## Minimum direct gaps of crystals that contain lead: calculated values

In the table, calculated values of the minimum direct gaps are given for 8 crystals that contain lead. The calculations were performed with PySCF at the PBE0 level. Prior to these calculations, the structures were relaxed with r2SCAN. Unlike the other quantities, the mean atomic mass follows from the composition alone and was not obtained from the calculations.

```
crystal            structure  minimum direct gap (eV)  mean atomic mass (u)
PbTe               rock salt                    1.775                   167
Pb3Te2Se               P-3m1                    1.660                   159
SnPb3Te4              P4/mmm                    1.286                   156
SnPb2Te2Se             P-3m1                    1.062                   145
SnPb3S4               P4/mmm                    0.291                   109
SnPb3S4                 Cmmm                    1.089                   109
SnPbO3      cubic perovskite                    4.467                    75
PbTiO3      cubic perovskite                    3.513                    61
```

For the crystals listed, the mean atomic mass does not follow the minimum direct gap in any evident way. The extremes of the minimum direct gap are given by SnPbO3 with 4.467 eV at the upper end and by SnPb3S4 (P4/mmm) with 0.291 eV at the lower end.